Change in volume per atom and maximum atomic spin moment of point defects in crystals that contain tungsten

Below are change in volume per atom and maximum atomic spin moment of 7 point defects in crystals that contain tungsten. The values come from PBEsol calculations run in GPAW.

```
crystal,crystal structure,defect,change in volume (%),max. spin moment of an atom (μB)
W,bcc,12.5% Co,-3.521,1.26
ReW,Cmmm,25% Mn,-2.852,2.41
W2B,I4/mcm,6.25% Mn,-1.409,1.40
W2MoSi6,C222,"Mn-doped, cell of 36 atoms",-0.801,1.04
NbCo4W,F-43m,"V-doped, cell of 24 atoms",-0.527,0.31
WMoO6,P4mm,16.7% N,1.133,0.23
WO3,P2_1/c,4.17% N,2.026,0.24
```

WO3 with 4.17% N has the largest change in volume per atom, 2.026 %. W with 12.5% Co has the smallest, -3.521 %. In most pairs of crystals, the one with the larger maximum atomic spin moment has the smaller change in volume per atom. An exception: ReW with 25% Mn has a larger maximum atomic spin moment than W with 12.5% Co (2.41 μB, 1.26 μB), while its change in volume per atom of -2.852 % is larger than the -3.521 % of W with 12.5% Co.